### Gap between filled and empty levels and defect formation energy of point defects in crystals that contain aluminium

Using Quantum ESPRESSO with PBE, we computed the gap between filled and empty levels and defect formation energy of 7 point defects in crystals that contain aluminium. The table gives the values.

```
crystal      crystal structure                                             defect  gap between filled and empty levels (eV)  defect formation energy (eV)
InAlN2                  Pmn2_1                Al-on-In antisite, cell of 32 atoms                                      1.17                          -2.9
Al3Ga2In3N8               P3m1  Ga-on-In antisite (site 1 of 3), cell of 48 atoms                                      0.52                          -1.6
ScAlO3                     R3c                Sc-on-Al antisite, cell of 40 atoms                                      4.53                          -0.8
Al2Ga3P5                   R3m  Ga-on-Al antisite (site 2 of 2), cell of 30 atoms                                      1.61                           0.4
CaAlF5                    C2/c                   O interstitial, cell of 29 atoms                                      3.31                           2.9
ScAl2InN4                  R3m                In-on-Sc antisite, cell of 32 atoms                                      1.80                           4.8
Al4GaN5                   C2/m         Al vacancy (site 2 of 2), cell of 29 atoms                                      0.00                           6.9
```

The Al vacancy in Al4GaN5 came out with the highest defect formation energy, 6.9 eV, while the Al-on-In antisite in InAlN2 had the lowest defect formation energy, -2.9 eV. The defect formation energy did not follow the gap between filled and empty levels in any clear way here. Defect energies are for neutral defects, with atoms exchanged with the pure elements.